## Calculated mean nearest-neighbour distance and lattice parameter c for crystals of the CdI2 type

Listed below are the mean nearest-neighbour distance and lattice parameter c of 12 crystals of the CdI2 type, as calculated with PET-MAD-S 1.6 in UPET. Keep in mind that the mean atomic mass comes from the chemical formula, not from the calculations.

| crystal | mean nearest-neighbour distance (Å) | c (Å) | mean atomic mass (u) |
|---|---|---|---|
| W2Mo | 2.7366 | 2.75 | 154.54 |
| TiW2 | 2.7244 | 2.78 | 138.52 |
| In2F | 2.6577 | 6.88 | 82.88 |
| RhRu2 | 2.6421 | 6.59 | 101.68 |
| Hg2F | 2.6233 | 6.95 | 140.06 |
| CaSi2 | 2.6034 | 4.87 | 32.08 |
| Zr2S | 2.5867 | 5.68 | 71.50 |
| Cu2Rh | 2.5511 | 6.31 | 76.67 |
| Ag2F | 2.4564 | 5.71 | 78.25 |
| CoSi2 | 2.3224 | 5.36 | 38.37 |
| Ta2N | 2.1764 | 4.91 | 125.30 |
| Li2F | 2.0018 | 4.99 | 10.96 |

For these crystals, the mean nearest-neighbour distance and the lattice parameter c appear to be unrelated. Splitting the table helps here: the 4 crystals that contain fluorine have an average lattice parameter c of 6.13 Å, the other crystals one of 4.91 Å. Hg2F has a mean nearest-neighbour distance of 2.6233 Å and CaSi2 one of 2.6034 Å, nearly the same. The lattice parameter c, however, comes out as 6.95 Å for Hg2F and 4.87 Å for CaSi2. Of all crystals here, W2Mo comes out with the smallest lattice parameter c, 2.75 Å. At the other end is Hg2F, with 6.95 Å.